# Calculated formation energy, minimum direct gap and density of crystals that contain tantalum

Calculated formation energy, minimum direct gap and density (method PW91, code SIESTA 5.4.2) are tabulated for 12 crystals that contain tantalum.

| crystal | structure | formation energy (eV/atom) | minimum direct gap (eV) | density (g/cm³) |
|---|---|---|---|---|
| TaNbV2O10 | Amm2 | -2.53 | 1.6 | 4.010 |
| KTaO3 | Cmcm | -2.60 | 4.1 | 4.377 |
| TaVO5 | Pmc2_1 | -2.61 | 1.9 | 4.688 |
| LiTaO3 | Cmcm | -2.67 | 3.7 | 5.421 |
| TaVO5 | Pm | -2.59 | 1.4 | 5.779 |
| Li2TaNbO6 | R-3 | -2.74 | 2.9 | 5.836 |
| Sr2ScTaO6 | P4/mmm | -3.30 | 1.4 | 6.066 |
| Sr2TaAlO6 | P4/mmm | -3.17 | 1.7 | 6.412 |
| Ba2LaTaO6 | R-3 | -3.34 | 3.7 | 6.976 |
| TaNbAg2O6 | R3 | -2.03 | 1.9 | 7.775 |
| TaInO4 | P2/c | -2.39 | 3.5 | 7.924 |
| LuTaO4 | P2_1 | -3.37 | 3.2 | 9.783 |

Formation energy and minimum direct gap show no consistent trend with respect to each other here. Crystals that contain vanadium, 3 in total, average 1.6 eV in minimum direct gap. The remaining crystals average 2.9 eV. The formation energy of KTaO3 (-2.60 eV/atom) is close to that of TaVO5 (Pm) (-2.59 eV/atom). Their minimum direct gaps, 4.1 eV and 1.4 eV, are not. Whether every crystal here can be synthesised is not established by the calculations, and some are purely hypothetical.